# Densities of states near the Fermi level in a set of crystals that contain aluminium

The table gives calculated densities of states near the Fermi level for 6 crystals that contain aluminium. The calculations were done in FLEUR at the LDA level. All crystal structures come from an earlier relaxation with PBE+D3(BJ). Only the mean atomic mass is not a calculated result here. It follows from the formula alone.

| crystal | DOS within 0.2 eV of the Fermi level (states/eV per atom) | mean atomic mass (u) |
|---|---|---|
| NbAlTe4 (P2/m) | 0.43 | 105.05 |
| Al2BiSb (P4mm) | 0.20 | 96.18 |
| Al2Te2Se (R-3m) | 0.30 | 77.63 |
| AlSb (R-3m) | 0.43 | 74.37 |
| AlBSb2 (P-3m1) | 0.39 | 70.33 |
| AlInO2 (P4/mmm) | 0.23 | 43.45 |

Knowing the density of states near the Fermi level of a crystal in this table does not tell us much about its mean atomic mass.